## Change in volume per atom, distance to the site's neighbours, density of states near the Fermi level and substitution energy of germanium-doped crystals

For 8 germanium-doped crystals, the change in volume per atom, distance to the site's neighbours, density of states near the Fermi level and substitution energy shown below come from calculations with PBEsol, run in the unnamed plane-wave code.

| crystal | crystal structure | defect | change in volume (%) | mean distance to neighbours (Å) | DOS within 0.4 eV of the Fermi level (states/eV per atom) | substitution energy (eV) |
|---|---|---|---|---|---|---|
| TiNb2MoSi8 | C222 | Ge-doped, cell of 24 atoms | 0.7 | 2.84 | 0.4 | 0.46 |
| Hf3Si2 | P4/mbm | Ge-doped, cell of 30 atoms | 0.4 | 2.74 | 0.7 | 0.25 |
| HfTiSi2 | Pmn2_1 | Ge-doped, cell of 32 atoms | 0.4 | 2.65 | 0.3 | 0.37 |
| MgSnAs2 | R3m | Ge-doped, cell of 28 atoms | 0.5 | 2.59 | 0.2 | 1.71 |
| NiSb | NiAs type | Ge-doped, cell of 32 atoms | -1.2 | 2.52 | 0.5 | 0.10 |
| AlGaSbP | R3m | Ge-doped, cell of 28 atoms | 0.4 | 2.46 | 0.1 | 0.78 |
| NiSi | P2_13 | Ge-doped, cell of 32 atoms | 0.9 | 2.45 | 0.4 | 0.66 |
| Hf2Ni2Si3 | Cmcm | Ge-doped, cell of 28 atoms | 0.6 | 2.36 | 0.4 | 0.52 |

By and large, the higher the density of states near the Fermi level, the lower the substitution energy. Ge-doped NiSi and Ge-doped HfTiSi2 go against this tendency. Ge-doped NiSi has the higher density of states near the Fermi level (0.4 states/eV per atom against 0.3 states/eV per atom), yet its substitution energy is higher than that of Ge-doped HfTiSi2: 0.66 eV compared with 0.37 eV. Looking at substitution energy alone, Ge-doped MgSnAs2 leads with 1.71 eV, and Ge-doped NiSb trails with 0.10 eV.

The defects are taken as neutral, with energies for atoms exchanged with the pure elements.